This log entry collects the transverse speed of sound and lattice thermal conductivity at 300 K of 7 crystals that contain zinc, calculated at the PBEsol level in VASP 6.6.1. Unlike the other columns, the mean atomic mass was not obtained from the calculations. It follows from the formula.

| crystal | structure | mean atomic mass (u) | transverse speed of sound (km/s) | lattice thermal conductivity at 300 K (W/(m K)) |
|---|---|---|---|---|
| ZnGeN2 | I-42d | 42 | 4.01 | 64.00 |
| Ca2ZnN2 | I4/mmm | 35 | 3.62 | 11.24 |
| Zn3Te2Se | Imm2 | 88 | 2.12 | 11.18 |
| ZnSnSb2 | I-42d | 107 | 2.04 | 10.26 |
| Zn3CdSe4 | P-4m2 | 78 | 2.11 | 7.77 |
| Ba2ZnMoO6 | Fm-3m | 53 | 3.07 | 3.78 |
| CsZnAs | P-6m2 | 91 | 2.06 | 2.69 |

Set side by side, transverse speed of sound and mean atomic mass mostly run against each other, a higher transverse speed of sound going with a lower mean atomic mass. An exception is ZnGeN2 against Ca2ZnN2. Its transverse speed of sound is higher (4.01 km/s against 3.62 km/s), yet its mean atomic mass is higher (42 u against 35 u). ZnGeN2 has the highest transverse speed of sound of the set, 4.01 km/s, while the lowest transverse speed of sound is that of ZnSnSb2, 2.04 km/s.